### The density, net spin moment per atom and formation energy of crystals of space group Imma from calculation

Listed in the table are the density, net spin moment per atom and formation energy of 13 crystals of space group Imma, computed with PBEsol using the unnamed code.

| crystal | density (g/cm³) | net moment per atom (μB) | formation energy (eV/atom) |
|---|---|---|---|
| BaHfCr2O7 | 6.860 | 0.364 | −2.4461 |
| FeRu2Sn3 | 9.028 | 0.505 | −0.0925 |
| NbCoCu | 9.347 | 0.086 | −0.0160 |
| MnCoIr | 12.610 | 1.747 | 0.2152 |
| NiPd | 10.807 | 0.552 | 0.0645 |
| NiCuO4 | 4.857 | 0.109 | −0.4345 |
| SrRuO3 | 6.603 | 0.352 | −1.8776 |
| MnCo2Sn3 | 8.594 | 0.499 | −0.1235 |
| YCoNi | 7.813 | 0.281 | −0.3009 |
| TbAl4 | 4.810 | 1.156 | −0.3642 |
| NbCoAg | 9.680 | 0.291 | 0.3583 |
| BaHfV2O7 | 6.694 | 0.181 | −2.7213 |
| LiMn2O4 | 4.501 | 0.963 | −1.7219 |

The density follows the formation energy fairly well here. In most pairs of crystals, the one with the higher formation energy also has the higher density. One exception is worth pointing out: TbAl4 has a higher formation energy than BaHfCr2O7 (−0.3642 eV/atom against −2.4461 eV/atom), but its density is lower, 4.810 g/cm³ compared with 6.860 g/cm³. We see a further exception when LiMn2O4 is compared with BaHfV2O7. Here LiMn2O4 has the higher formation energy, −1.7219 eV/atom against −2.7213 eV/atom for BaHfV2O7. Its density, however, is lower: 4.501 g/cm³ for LiMn2O4 and 6.694 g/cm³ for BaHfV2O7. If we separate out the 5 crystals that contain oxygen, their density averages 5.903 g/cm³, against 9.086 g/cm³ for the others.